For 6 crystals with the hcp structure the table gives minimum optical phonon frequency, lattice parameter a and maximum zone-centre phonon frequency without LO shift. The numbers were calculated with optB86b-vdW, run in VASP 6.6.1.

```
crystal  min. optical phonon at Γ (cm⁻¹)  a (Å)  max. phonon at Γ, no LO shift (cm⁻¹)
Be                                 463.4   2.28                                 686.1
Pt                                 −25.1   2.75                                 178.6
Ag                                  69.2   2.89                                 171.4
Zr                                  71.9   3.20                                 160.4
Ru                                 192.2   2.70                                 259.8
Pd                                  65.7   2.74                                 218.7
```

Looking at lattice parameter a, the range runs from 2.28 Å for Be up to 3.20 Å for Zr. There is no exception here: the order by maximum zone-centre phonon frequency without LO shift is the reverse of the order by lattice parameter a.

In this table, a negative phonon frequency stands for an imaginary one. An imaginary frequency means the structure is not stable in this form.